We report the density of states near the Fermi level and maximum atomic spin moment of 7 crystals of three elements, calculated at the RPBE level with GPAW. The calculations employ structures relaxed in advance with rev-vdW-DF2.

\begin{tabular}{lrrr}
\hline
crystal & structure & DOS within 0.2 eV of the Fermi level (states/eV per atom) & max. spin moment of an atom (μB) \\
\hline
MnPSe3 & R-3 & 0.386 & 4.0 \\
ReSnS4 & P3m1 & 0.406 & 0.7 \\
VPtS4 & P2/m & 0.413 & 1.1 \\
CrPtS4 & P2/m & 0.428 & 2.4 \\
MnPTe3 & C2/m & 0.630 & 3.5 \\
CrPI & P-6m2 & 0.708 & 3.4 \\
MoPI & P-6m2 & 0.746 & 1.5 \\
\hline
\end{tabular}

Of the crystals considered, MoPI has the highest density of states near the Fermi level, at 0.746 states/eV per atom, whereas MnPSe3 has the lowest, at 0.386 states/eV per atom. The density of states near the Fermi level and the maximum atomic spin moment do not appear to be related in any systematic way here. The mean density of states near the Fermi level is 0.416 states/eV per atom for the 3 crystals that contain sulfur and 0.617 states/eV per atom for all others.